Films with (110) faces and their surface energy and mean nearest-neighbour distance

The table below lists surface energy and mean nearest-neighbour distance for 13 films with (110) faces, all calculated with PET-OMAD-S in UPET.

```
crystal       crystal structure    film  surface energy (J/m²)  mean nearest-neighbour distance (Å)
In2Ge(110)         antifluorite  11.9 Å                    0.4                                 2.89
InAgS2(110)               I-42d   6.2 Å                    0.4                                 2.43
GaSb(110)           zinc blende  13.0 Å                    0.5                                 2.64
InP(110)              rock salt   7.8 Å                    0.7                                 2.61
LiZnN(110)         half-Heusler   8.6 Å                    1.1                                 2.05
RuO2(110)                  Pa-3   3.4 Å                    1.6                                 1.87
FeSi2(110)             fluorite   3.8 Å                    1.7                                 2.26
InAlN2(110)               I-42d   6.6 Å                    1.8                                 1.90
TiTaSi4(110)               F222   4.1 Å                    2.0                                 2.47
HfRu(110)             CsCl type   9.2 Å                    2.3                                 2.70
ZrSi(110)                  Cmcm  10.5 Å                    2.4                                 2.57
TaMo(110)             CsCl type   9.0 Å                    2.9                                 2.71
VMn(110)              CsCl type   4.0 Å                    3.0                                 2.32
```

In this set, the mean nearest-neighbour distance does not follow the surface energy in any recognizable way. Split by whether they contain indium, the crystals give mean surface energies of 0.8 J/m² for the 4 that do and 1.9 J/m² for the others.